### Poisson's ratio, mean nearest-neighbour distance and shear modulus in crystals that contain niobium

Calculations with MACE-MPA-0 in MACE give the Poisson's ratio, mean nearest-neighbour distance and shear modulus shown here. The set holds 11 crystals that contain niobium.

| crystal | structure | Poisson's ratio | mean nearest-neighbour distance (Å) | shear modulus (GPa) |
|---|---|---|---|---|
| NbWGe4 | C2/m | 0.223 | 2.75 | 108 |
| Ti4Nb2CN5 | P-3m1 | 0.237 | 2.15 | 182 |
| Ta2NbGe6 | C222 | 0.240 | 2.69 | 116 |
| TaNb4C5 | C2/m | 0.271 | 2.24 | 186 |
| ZrNb2VN4 | P3m1 | 0.274 | 2.18 | 156 |
| Nb6SiAs | Pm-3 | 0.293 | 2.62 | 90 |
| ZrTaNb4N6 | P3m1 | 0.312 | 2.23 | 162 |
| Hf2NbIrO8 | Cmm2 | 0.339 | 2.04 | 77 |
| Nb3CN2 | Amm2 | 0.358 | 2.10 | 85 |
| NbCo2Cu | P4/mmm | 0.376 | 2.56 | 60 |
| TiNbRu2 | Heusler | 0.390 | 2.71 | 48 |

Of all the crystals here, TiNbRu2 has the highest Poisson's ratio. Its value is 0.390. The lowest Poisson's ratio is that of NbWGe4, 0.223. Look at shear modulus and Poisson's ratio side by side. A higher shear modulus usually comes with a lower Poisson's ratio. One exception is TaNb4C5 compared with NbWGe4. The shear modulus of TaNb4C5 is higher (186 GPa against 108 GPa). Its Poisson's ratio, 0.271, is still higher than the 0.223 of NbWGe4.

Calculations of this kind do not show whether all of these crystals can be made. Some exist only on paper.